This table holds the bulk modulus and mean nearest-neighbour distance of 19 crystals of space group Pm that contain phosphorus. All values were computed in UPET at the PET-OMat-S level.

| crystal | bulk modulus (GPa) | mean nearest-neighbour distance (Å) |
|---|---|---|
| FeMoBiP | 98.40 | 2.4489 |
| Ga5As2P2N | 73.83 | 2.2514 |
| Al4Ga2Sb3AsP2 | 57.08 | 2.5026 |
| Sc3B5P8 | 66.93 | 2.0614 |
| Al5Ga2InAs6P2 | 65.52 | 2.4491 |
| AlIn5P6 | 62.10 | 2.5077 |
| Al5GaSb3As2P | 57.34 | 2.5254 |
| Al8GaInP10 | 78.95 | 2.3874 |
| Al5GaSb4AsP | 54.87 | 2.5436 |
| In4SbAsP2 | 47.06 | 2.6316 |
| Ga3In3SbP5 | 58.99 | 2.4741 |
| Ga6In6SbAs2P9 | 60.15 | 2.4688 |
| Al5GaAs5P | 68.47 | 2.4503 |
| AlGa2AuP4 | 76.81 | 2.3779 |
| AlGaPN | 101.69 | 2.0599 |
| AlGa3In2P6 | 69.77 | 2.4141 |
| Cu3AgP4Se4 | 63.42 | 2.2704 |
| Ca3AgAu2Sb2P | 55.86 | 2.8326 |
| Al5GaSb5P | 51.47 | 2.5885 |

The bulk modulus is highest for AlGaPN (101.69 GPa) and lowest for In4SbAsP2 (47.06 GPa). On the whole, the bulk modulus falls as the mean nearest-neighbour distance rises: where the mean nearest-neighbour distance is larger, the bulk modulus tends to be lower. FeMoBiP and Sc3B5P8 go the other way. Although the mean nearest-neighbour distance of FeMoBiP is larger (2.4489 Å versus 2.0614 Å), its bulk modulus of 98.40 GPa is higher than the 66.93 GPa found for Sc3B5P8. With a mean nearest-neighbour distance of 2.4489 Å for FeMoBiP and 2.4688 Å for Ga6In6SbAs2P9, the two are close in mean nearest-neighbour distance. Their bulk moduli, 98.40 GPa and 60.15 GPa, are not.

A calculation of this type cannot show that a crystal can be made. Several of the crystals here are so far only on paper.